Below are 8 point defects in crystals that contain sulfur with their outward shift of the neighbours and defect formation energy, each calculated with PET-MAD-S 1.6 using UPET.

```
crystal,crystal structure,defect,mean outward shift of neighbours (Å),defect formation energy (eV)
Rb2Li2SeS,P2_1/m,"S vacancy, cell of 23 atoms",0.224,5.52
CuS,P6_3/mmc,"Cu-on-S antisite (5-fold site), cell of 36 atoms",0.093,2.91
GaTlSeS,–,"S-on-Se antisite, sheet, cell of 36 atoms",0.004,-0.12
Pb2TeS,R-3m,"S vacancy, cell of 27 atoms",-0.013,2.47
TiSeS,–,"S-on-Se antisite, sheet, cell of 36 atoms",-0.028,-0.34
HfMoPb2S4,P-6m2,"Hf vacancy, cell of 31 atoms",-0.072,4.10
BaHfS3,cubic perovskite,"Hf-on-Ba antisite, cell of 40 atoms",-0.235,7.36
Cs4Au6S5,P31m,"Au-on-S antisite (3-fold site), cell of 30 atoms",-0.572,2.51
```

In this table there is no clear relation between the outward shift of the neighbours and the defect formation energy.